### Formation energy, density and volume per atom of crystals that contain tin

For 10 crystals that contain tin, the formation energy, density and volume per atom were calculated at the rSCAN level in VASP 6.6.1. The results are tabulated below.

```
crystal	formation energy (eV/atom)	density (g/cm³)	volume per atom (Å³)
Cd3Ag2Sn (C2/m)	0.0487	8.965	20.736
Ru4Si3Sn (R3)	-0.4161	8.890	14.178
TiSnPb2O6 (P4/mmm)	-2.1124	8.814	12.754
ZrSnPb2O6 (Fm-3m)	-2.1803	8.585	13.932
ZrSnPb2O6 (P4mm)	-2.2366	8.521	14.038
Cu2HgSnSe4 (I-42m)	-0.3346	6.406	24.700
Sn2TeS (P4/mmm)	-0.2399	5.740	28.720
SiGe5Sn4 (R3m)	0.1114	5.235	27.473
Cs2SnBr6 (Fm-3m)	-1.5441	4.354	36.611
CsSnBr3 (cubic perovskite)	-1.4325	4.096	39.839
```

As a rule, where the density was higher, the volume per atom was smaller. The trend did not hold for Cd3Ag2Sn compared with ZrSnPb2O6 (Fm-3m). Although Cd3Ag2Sn had the higher density (8.965 g/cm³ versus 8.585 g/cm³), its volume per atom (20.736 Å³) was larger than that of ZrSnPb2O6 (Fm-3m) (13.932 Å³). Although Cd3Ag2Sn had more volume per atom than ZrSnPb2O6 (Fm-3m), it was denser. The mean atomic mass explained this: 111.9 u for Cd3Ag2Sn and 72.0 u for ZrSnPb2O6 (Fm-3m). As density is mean atomic mass over volume per atom, the mass difference was the reason. The mean density was 8.640 g/cm³ among the 3 crystals that contain lead and 6.241 g/cm³ among the rest.